### Films with (11-20) faces compared by minimum direct gap and electron affinity

The table lists minimum direct gap and electron affinity for 10 films with (11-20) faces, calculated with RPBE in SIESTA. Geometries come from an earlier relaxation with PBEsol.

| crystal | crystal structure | film | minimum direct gap (eV) | electron affinity (eV) |
|---|---|---|---|---|
| Al5AsP2N2(11-20) | R3m | 7.1 Å | 1.52 | 3.64 |
| Li2AlAuAs2(11-20) | R3m | 4.3 Å | 1.90 | 2.54 |
| ZnSiN2(11-20) | R-3m | 7.1 Å | 0.39 | 3.75 |
| MgScGaO4(11-20) | R3m | 6.6 Å | 3.45 | 2.17 |
| LiGaTe2(11-20) | R3m | 8.7 Å | 1.21 | 3.87 |
| ZnHgSeS(11-20) | P3m1 | 8.1 Å | 1.70 | 4.04 |
| CdHgTeSe(11-20) | R3m | 6.7 Å | 1.30 | 3.85 |
| TaCuO3(11-20) | R-3c | 7.8 Å | 1.41 | 4.00 |
| ZnSnN2(11-20) | P3m1 | 6.8 Å | 0.26 | 4.64 |
| NaScO2(11-20) | R-3m | 6.3 Å | 3.39 | 0.80 |

- The electron affinity ranges from 0.80 eV for NaScO2(11-20) to 4.64 eV for ZnSnN2(11-20).
- Crystals with a larger minimum direct gap tend to have a smaller electron affinity.
- An exception: ZnHgSeS(11-20) has a larger minimum direct gap than ZnSiN2(11-20) (1.70 eV against 0.39 eV), yet its electron affinity is larger (4.04 eV against 3.75 eV).
- Crystals that contain oxygen (3 in the table) average 2.32 eV in electron affinity, while the others average 3.76 eV.